## Table of ionisation energy, band gap and mean nearest-neighbour distance for films with (10-10) faces that contain oxygen

The following table gives calculated ionisation energy, band gap and mean nearest-neighbour distance for 19 films with (10-10) faces that contain oxygen. The calculations used PBEsol as implemented in VASP 6.6.1.

```
crystal            crystal structure                     film  ionisation energy (eV)  band gap (eV)  mean nearest-neighbour distance (Å)
GaSiO3(10-10)                  P-31m                    8.1 Å                   7.427            3.1                               1.7388
YAuO2(10-10)                P6_3/mmc                   15.3 Å                   5.487            2.6                               2.0563
Sc2GaInO6(10-10)               P-3m1                   11.7 Å                   5.408            2.0                               2.0247
ZnO(10-10)                  wurtzite                    5.6 Å                   5.887            1.3                               1.8769
HfSiO4(10-10)                 P6_3mc                    5.1 Å                   7.679            4.6                               1.6931
AlInO3(10-10)               P6_3/mmc                    8.5 Å                   5.768            1.4                               1.9064
Mg4CdO5(10-10)                     –  14 Å, Cd at the surface                   5.498            1.5                               1.9804
ScAl2GaO6(10-10)               P-3m1                    5.4 Å                   6.444            2.2                               1.8538
GaInO3(10-10)               P6_3/mmc                    5.8 Å                   6.366            1.3                               1.9574
BeO(10-10)                  wurtzite                   11.7 Å                   7.098            5.8                               1.5981
BaZnO2(10-10)                 P3_121                    6.8 Å                   4.205            1.9                               2.0572
ScGa2InO6(10-10)               P-3m1                    8.6 Å                   6.379            1.8                               1.9501
Zn3Te2O(10-10)                     –   11 Å, O at the surface                   5.059            0.6                               2.3043
MgO(10-10)                  wurtzite                   11.4 Å                   5.470            2.9                               1.9343
ScAl2InO6(10-10)               P-3m1                   11.2 Å                   5.774            1.9                               1.8987
MgCdO2(10-10)                   R-3m                    3.6 Å                   4.987            0.5                               2.0861
Mg2Zn3SnO6(10-10)                  –  10 Å, Sn at the surface                   5.324            1.1                               2.0166
AlGaCu2O4(10-10)               P-3m1                    5.0 Å                   5.023            1.0                               1.8495
SnO2(10-10)                   P3_121                   10.6 Å                   7.653            1.3                               1.9770
```

- The mean nearest-neighbour distance is largest for Zn3Te2O(10-10), with 2.3043 Å, and smallest for BeO(10-10), with 1.5981 Å.
- Crystals with a larger mean nearest-neighbour distance generally have a lower ionisation energy.
- SnO2(10-10) has a larger mean nearest-neighbour distance than AlGaCu2O4(10-10) (1.9770 Å against 1.8495 Å), yet its ionisation energy is higher, at 7.653 eV against 5.023 eV.